### The surface energy and minimum direct gap of films that contain indium, as calculated

Listed below are 10 films that contain indium with their surface energy and minimum direct gap. All values were calculated with PBE in the unnamed code.

```
crystal,crystal structure,film,surface energy (J/m²),minimum direct gap (eV)
In3AsP2(11-20),P3m1,8.5 Å,0.5,1.063
GaInAsP(11-20),R3m,8.3 Å,0.6,1.203
In2Te2S(010),Cm,8.5 Å,0.2,1.319
ScInCdO4(11-20),R3m,7.0 Å,0.9,1.525
In5AsP4(11-20),R3m,6.4 Å,0.6,0.924
InAs(110),zinc blende,4.4 Å,0.4,1.535
GaIn4Sb5(11-20),R3m,9.3 Å,0.3,0.719
Ga3InSb2As2(11-20),P3m1,4.3 Å,0.3,1.494
In2AsP(110),I-42d,12.9 Å,0.5,0.731
AlInCu2O4(10-10),P-3m1,13.5 Å,0.3,0.713
```

Of all crystals listed, ScInCdO4(11-20) has the highest surface energy, at 0.9 J/m², and In2Te2S(010) the lowest, at 0.2 J/m². In this table, the minimum direct gap does not follow the surface energy in any clear way.